Data on crystals that contain rhodium: densities of states near the Fermi level

The table below lists the densities of states near the Fermi level of 6 crystals that contain rhodium, calculated with rSCAN in GPAW. Structural relaxation preceded the calculations and was done with PBE. The column of mean atomic mass derives from the chemical formula rather than from the calculations.

| crystal | DOS within 0.2 eV of the Fermi level (states/eV per atom) | mean atomic mass (u) |
|---|---|---|
| CoRh (WC type) | 0.8 | 80.92 |
| CoRh (CsCl type) | 0.7 | 80.92 |
| CoRh (R-3m) | 1.1 | 80.92 |
| Cu2Rh (I4/mmm) | 0.8 | 76.67 |
| Al4CuRh (I422) | 0.4 | 45.73 |
| Al4CuRh (P4/mmm) | 0.4 | 45.73 |

On the whole, the density of states near the Fermi level follows the mean atomic mass, with a higher mean atomic mass usually accompanied by a higher density of states near the Fermi level. One case against the tendency: CoRh (CsCl type), with a higher mean atomic mass than Cu2Rh (80.92 u against 76.67 u), has a density of states near the Fermi level of 0.7 states/eV per atom, which is lower than the 0.8 states/eV per atom of Cu2Rh. Averaged over the 3 crystals that contain copper, the density of states near the Fermi level is 0.5 states/eV per atom, compared with 0.9 states/eV per atom for the rest.